### Mean nearest-neighbour distance, Young's modulus and elastic constant C33 of crystals of three elements

Here I have collected mean nearest-neighbour distance, Young's modulus and elastic constant C33 for 10 crystals of three elements. All values were calculated with r2SCAN, using the unnamed code.

| crystal | structure | mean nearest-neighbour distance (Å) | Young's modulus (GPa) | C33 (GPa) |
|---|---|---|---|---|
| CsRbBr2 | P4/mmm | 3.64 | 23.5 | 34 |
| KCrS2 | R-3m | 2.62 | 97.1 | 108 |
| TiAlPt2 | P4mm | 2.58 | 143.0 | 307 |
| Al2NiRh | P4/mmm | 2.52 | 234.6 | 254 |
| W3P2C | R32 | 2.35 | 397.8 | 563 |
| Zn4SeS3 | P3m1 | 2.35 | 87.5 | 145 |
| HfSF2 | P4/mmm | 2.15 | 126.2 | 350 |
| GaAlN2 | P4/mmm | 2.07 | 465.2 | 410 |
| Hf3Si3N8 | P-6 | 1.82 | 127.4 | 337 |
| BeTeO4 | I-4 | 1.66 | 45.0 | 48 |

Of all entries, W3P2C shows the highest elastic constant C33 (563 GPa) and CsRbBr2 the lowest (34 GPa). There is a tendency for Young's modulus and elastic constant C33 to go up together, with some exceptions. The tendency does not hold for Al2NiRh and HfSF2. Although Al2NiRh has the higher Young's modulus, 234.6 GPa compared with 126.2 GPa, its elastic constant C33 of 254 GPa is lower than the 350 GPa of HfSF2.